This table gives the formation energy, elastic constant C12 and shear modulus of 14 crystals that contain iron. The values come from PET-OMat-S calculations run in UPET. The mean atomic mass is not a result of the calculations. It follows from the formula.

```
crystal            formation energy (eV/atom)  mean atomic mass (u)  C12 (GPa)  shear modulus (GPa)
CaFeCoSb2 (I-4m2)                       −0.25                  79.7       35.0                28.19
FePb2TeSe2 (P3m1)                       −0.23                 126.0       33.6                18.91
HfFe4W (P6_3mc)                         −0.12                  97.6       83.6                66.65
GaFe3C (Pm-3m)                          −0.09                  49.9       92.4               116.77
Fe2Co3Pd3 (P-4m2)                        0.00                  76.0      121.9                57.73
FeCo2Ni (P3m1)                           0.01                  58.1      135.1                70.12
In3Fe (P4_2/mnm)                         0.04                 100.1       51.5                39.82
Fe3Co7 (P3m1)                            0.05                  58.0       95.3                72.30
MnFe3 (R-3m)                             0.05                  55.6      113.7                82.12
Mn3Fe5 (Im-3m)                           0.07                  55.5      179.2                82.76
CrGaFeCo (F-43m)                         0.07                  59.1      124.0                33.25
Fe2Co3Au3 (P4mm)                         0.10                 109.9      127.8                48.53
Fe5W3 (Im-3m)                            0.14                 103.8      199.1                56.61
Ti2Fe4SnC (R-3m)                         0.15                  56.2      111.1                55.19
```

The highest elastic constant C12 in the table belongs to Fe5W3, at 199.1 GPa. The lowest belongs to FePb2TeSe2, at 33.6 GPa. The formation energy mostly rises with the elastic constant C12. Crystals with a higher elastic constant C12 usually show a higher formation energy. Against the trend, the formation energy of FeCo2Ni is lower than that of Ti2Fe4SnC, at 0.01 eV/atom against 0.15 eV/atom. This holds although the elastic constant C12 of FeCo2Ni is higher, at 135.1 GPa against 111.1 GPa.